Comparing substitution energy and maximum gap near the Fermi level across arsenic-doped crystals

Each row of the table is one of 16 arsenic-doped crystals. The columns hold substitution energy and maximum gap near the Fermi level, and these were computed in VASP 6.6.1 with PBE+D3(BJ).

```
crystal	crystal structure	defect	substitution energy (eV)	max. gap near the Fermi level (eV)
WTeS	P-3m1	As-doped, −2.25% biaxial strain in the (0001) plane, cell of 24 atoms	0.12	0.235
BiSbSe2I2	Pmn2_1	As-doped, cell of 24 atoms	1.52	1.057
WMo3Se3S5	Pm	As-doped, cell of 24 atoms	1.39	0.579
WMoSe4	P-3m1	As-doped, cell of 36 atoms	1.49	0.356
W3MoSe3S5	P3m1	As-doped, cell of 36 atoms	1.46	0.390
HfO2	CdI2 type	As-doped, cell of 27 atoms	6.49	1.792
WSe2	P6_3/mmc	As-doped, +2.4% biaxial strain in the (0001) plane, cell of 24 atoms	1.42	0.559
Bi2Sb2Se3S3	R3m	As-doped, cell of 30 atoms	1.34	0.441
ZrHf2Se4S2	Cm	As-doped, cell of 27 atoms	2.08	0.201
SiSeS	Pban	As-doped, cell of 48 atoms	1.60	0.944
W4SeS7	P3m1	As-doped, cell of 48 atoms	1.57	0.708
WSeS	C2/m	As-doped, cell of 24 atoms	2.14	0.674
W3MoTe2Se6	P3m1	As-doped, cell of 48 atoms	0.44	0.614
W2SeS3	P-6m2	As-doped, cell of 36 atoms	2.12	0.520
Hf4SeS7	P3m1	As-doped, cell of 36 atoms	2.90	0.483
WMoS4	R3m	As-doped, +1% biaxial strain in the (0001) plane, cell of 24 atoms	2.03	0.280
```

The highest substitution energy in this set belongs to As-doped HfO2, and the lowest substitution energy belongs to As-doped WTeS. Their values are 6.49 eV and 0.12 eV. The substitution energy and the maximum gap near the Fermi level show no clear relation in this table. Averaged over the 3 crystals that contain hafnium, the substitution energy is 3.82 eV. Averaged over all other crystals, it is 1.43 eV.